Below we give the volume per atom, minimum optical phonon frequency, band gap and maximum zone-centre phonon frequency without LO shift for 17 crystals that contain tin, as calculated with PBE in the unnamed plane-wave code.

```
crystal             volume per atom (Å³)  min. optical phonon at Γ (cm⁻¹)  band gap (eV)  max. phonon at Γ, no LO shift (cm⁻¹)
Sn2SeS (R-3m)                     26.328                           -47.85           0.00                                174.81
GeSn (Pmma)                       30.127                            48.61           0.00                                219.36
Si3Ge3Sn2 (P3m1)                  25.263                            39.60           0.00                                402.62
TaVSnC (Pmm2)                     17.476                           -29.18           0.00                                693.46
VGeSnC (Pmm2)                     19.105                           -40.21           0.00                                593.48
ZnNiSn8 (C222)                    24.855                            29.95           0.00                                157.24
ZnSn5Se6 (R3)                     33.015                           -33.89           0.19                                156.94
Sn2PbTe2Se (P3m1)                 32.076                            20.62           0.22                                134.80
Cd2SnO4 (Pbam)                    13.212                            70.91           0.42                                566.57
TiTa2SnO8 (I-42m)                 11.915                          -177.00           0.61                                764.00
SnO2 (P4_2/mnm)                   12.577                           109.41           0.68                                706.13
HfSn3S8 (R-3m)                    24.360                            30.69           0.71                                320.67
ZrHf2SnS8 (I-42m)                 21.019                            53.85           0.95                                382.06
K2SnPbCl6 (P4/mmm)                35.931                           -60.73           1.40                                237.26
Ba2TiSnO6 (Pmm2)                  13.942                          -228.23           1.81                                654.41
Ca2SnO4 (Pbam)                    13.428                           100.39           2.75                                582.19
CaSnB2O6 (R-3)                    11.391                           163.49           3.72                               1198.91
```

The highest maximum zone-centre phonon frequency without LO shift belongs to CaSnB2O6 (1198.91 cm⁻¹) and the lowest maximum zone-centre phonon frequency without LO shift to Sn2PbTe2Se (134.80 cm⁻¹). A larger volume per atom mostly goes with a lower maximum zone-centre phonon frequency without LO shift in this set. Compared with Cd2SnO4, TaVSnC has a larger volume per atom (17.476 Å³ against 13.212 Å³), yet a higher maximum zone-centre phonon frequency without LO shift (693.46 cm⁻¹ against 566.57 cm⁻¹), contrary to the trend. Averaged over the 6 crystals that contain oxygen, the maximum zone-centre phonon frequency without LO shift is 745.37 cm⁻¹. The other crystals give a mean of 315.70 cm⁻¹. Band gaps calculated with PBE are usually smaller than measured ones. In this table, a negative frequency denotes an imaginary mode, and an imaginary mode shows that the structure is not stable in this form.